The table lists density of states near the Fermi level and bulk modulus for 14 crystals of two elements, all calculated with PBEsol in Quantum ESPRESSO 7.5.

```
crystal     structure  DOS within 0.2 eV of the Fermi level (states/eV per atom)  bulk modulus (GPa)
Co2P     antifluorite                                                       0.51               250.8
V3Rh            Pm-3n                                                       0.81               237.6
ZnSe        NiAs type                                                       0.16                83.3
TaCu3      Cu3Au type                                                       1.49               183.9
Sr3Ga           Fm-3m                                                       0.81                17.6
Fe3Pd      Cu3Au type                                                       1.07               193.5
NiCu2            Immm                                                       0.57               194.6
Ba3Sr           Fm-3m                                                       1.45                10.1
Nb3Os           Pm-3n                                                       0.66               243.2
ZnPd           P4/mmm                                                       0.21               175.4
Al5Cu          P4/mmm                                                       0.40                94.7
NbIr           P4/mmm                                                       0.80               283.0
TiP         rock salt                                                       0.62               148.6
NiHg3      Cu3Au type                                                       0.48               101.2
```

Of all entries, NbIr shows the highest bulk modulus (283.0 GPa) and Ba3Sr the lowest (10.1 GPa). The bulk modulus does not follow the density of states near the Fermi level in any obvious way across these crystals. Although Sr3Ga and NbIr are close in density of states near the Fermi level, at 0.81 states/eV per atom and 0.80 states/eV per atom, their bulk moduli of 17.6 GPa and 283.0 GPa are well apart.